For 18 crystals that contain molybdenum we have calculated the formation energy, mean nearest-neighbour distance and density of states near the Fermi level with TM, and the runs were done in VASP. The results are tabulated below. The mean atomic mass is not a calculated result. It follows directly from the formula.

| crystal | structure | formation energy (eV/atom) | mean nearest-neighbour distance (Å) | mean atomic mass (u) | DOS within 0.2 eV of the Fermi level (states/eV per atom) |
|---|---|---|---|---|---|
| VMoB2 | Amm2 | -0.78 | 2.044 | 42 | 0.46 |
| ZrMo3CN3 | Amm2 | -0.54 | 2.136 | 54 | 0.51 |
| NbMoN2 | P-6m2 | -0.82 | 2.197 | 54 | 0.46 |
| MoSiGe | F222 | -0.40 | 2.586 | 66 | 0.30 |
| Al3Mo4 | P6/mmm | -0.14 | 2.553 | 66 | 0.59 |
| TaMo2N3 | R32 | -0.69 | 2.191 | 69 | 0.52 |
| W2Mo3N5 | P-6m2 | -0.31 | 2.169 | 73 | 0.60 |
| TaMoN2 | P-6m2 | -0.78 | 2.205 | 76 | 0.47 |
| Mo6Si2Ge | P-62m | -0.25 | 2.558 | 78 | 0.57 |
| AlMo3 | Pm-3n | -0.24 | 2.544 | 79 | 0.46 |
| NiMo3 | Pm-3n | 0.06 | 2.498 | 87 | 1.07 |
| Ta2WMoP4 | Pmm2 | -0.79 | 2.476 | 96 | 0.38 |
| Mo3Sn | Pm-3n | -0.07 | 2.618 | 102 | 0.59 |
| Pd2Mo | I4/mmm | 0.06 | 2.704 | 103 | 0.87 |
| NbPtMo2 | P4/mmm | -0.15 | 2.758 | 120 | 1.01 |
| PtMo3 | Pm-3n | -0.09 | 2.562 | 121 | 1.04 |
| IrRuWMo | Pmmm | -0.13 | 2.743 | 143 | 0.77 |
| RhIrWMo | Pmmm | -0.23 | 2.743 | 144 | 0.49 |

Of the crystals listed, NiMo3 has the highest density of states near the Fermi level, at 1.07 states/eV per atom, whilst MoSiGe has the lowest, at 0.30 states/eV per atom. On the whole, crystals with a higher formation energy also have a higher density of states near the Fermi level. The tendency is not without exceptions. It does not hold for AlMo3 against TaMo2N3: formation energy -0.24 eV/atom against -0.69 eV/atom, but density of states near the Fermi level 0.46 states/eV per atom against 0.52 states/eV per atom, so the density of states near the Fermi level of AlMo3 is lower. The same happens with Mo3Sn and NbPtMo2. With -0.07 eV/atom for Mo3Sn against -0.15 eV/atom for NbPtMo2, Mo3Sn has the higher formation energy, and still its density of states near the Fermi level (0.59 states/eV per atom) is lower than that of NbPtMo2 (1.01 states/eV per atom).